This brief covers 8 crystals that contain manganese. The maximum atomic spin moments in the table come from my PBE calculations in CP2K. Structures had been relaxed with PBEsol prior to these runs. The mean atomic mass is not a calculated result. It follows directly from the formula.

\begin{tabular}{lrr}
\hline
crystal & mean atomic mass (u) & max. spin moment of an atom (μB) \\
\hline
Li2V3MnO8 (R3m) & 25.0 & 4.4 \\
Mn3ZnO7 (R-3) & 31.1 & 2.9 \\
Mn3SeO6 (R3) & 34.0 & 4.7 \\
SrMnO3 (P6\_3/mmc) & 38.1 & 2.8 \\
MnCoP (P-62m) & 48.3 & 2.9 \\
MnTe (Cmc2\_1) & 91.3 & 4.7 \\
MnCuTe2 (P4/mmm) & 93.4 & 4.4 \\
BaMn2Sb2 (I4/mmm) & 98.1 & 4.1 \\
\hline
\end{tabular}

The maximum atomic spin moment does not follow the mean atomic mass in any clear way here.